### Crystals of space group Fm-3m that contain oxygen, Young's modulus, longitudinal speed of sound, lattice parameter a and transverse speed of sound

For 10 crystals of space group Fm-3m that contain oxygen I computed the Young's modulus, longitudinal speed of sound, lattice parameter a and transverse speed of sound using SevenNet-0+D3(BJ) as implemented in SevenNet. The values are collected below.

```
crystal    Young's modulus (GPa)  longitudinal speed of sound (km/s)  a (Å)  transverse speed of sound (km/s)
NaScTi2O6                    247                               9.220   7.63                             4.955
NaCeTi2O6                    240                               7.824   7.73                             4.279
BaSrZr2O6                    228                               7.072   8.41                             4.010
NaTi2BiO6                    221                               6.971   7.73                             3.736
SrTi2PbO6                    243                               6.731   7.86                             3.797
Ba2ScNbO6                    214                               6.600   8.28                             3.783
Ba2NbAlO6                    220                               6.578   8.02                             3.705
Ba2TaAlO6                    223                               6.090   8.01                             3.429
Ba2TaAsO6                    165                               5.787   8.33                             2.938
Ba2TiPbO6                    184                               5.487   8.31                             3.197
```

As a rule, a higher Young's modulus goes with a higher transverse speed of sound in this table. Ba2TaAlO6 does not fit this: its Young's modulus is higher than that of Ba2ScNbO6 (223 GPa against 214 GPa), yet its transverse speed of sound is lower (3.429 km/s against 3.783 km/s). NaScTi2O6 has the highest Young's modulus in the table, 247 GPa, and Ba2TaAsO6 the lowest, 165 GPa.

Whether all of these crystals can be made is not something these calculations show. Some of them have only been proposed on paper.